The following density and volume per atom of 8 crystals that contain sulfur come from calculations I ran in SIESTA with PBE. I did not calculate the mean atomic mass. It follows from the chemical formula.

```
crystal    structure  density (g/cm³)  mean atomic mass (u)  volume per atom (Å³)
IrTeS             Cm            9.171                   117                 21.24
GaAuTeS          R3m            6.507                   107                 27.20
AlGaAu2S4        I-4            5.841                    77                 21.99
ZnCd2S3       Cmc2_1            4.398                    64                 24.32
ZnReS4          P2/m            5.981                    63                 17.58
RhS2          rutile            5.078                    56                 18.20
Zn3CS           P3m1            5.486                    48                 14.54
Sc4Se2SO3         C2            4.077                    42                 17.02
```

Crystals with a higher mean atomic mass mostly have a higher density as well. ZnCd2S3 goes against this. Its mean atomic mass is higher than that of Zn3CS (64 u against 48 u), yet its density is lower (4.398 g/cm³ against 5.486 g/cm³). I attribute the lower density of ZnCd2S3 to the room its atoms take up: the volume per atom is 24.32 Å³ for ZnCd2S3 and 14.54 Å³ for Zn3CS. Density is the mean atomic mass over the volume per atom, so this difference outweighs the heavier atoms of ZnCd2S3.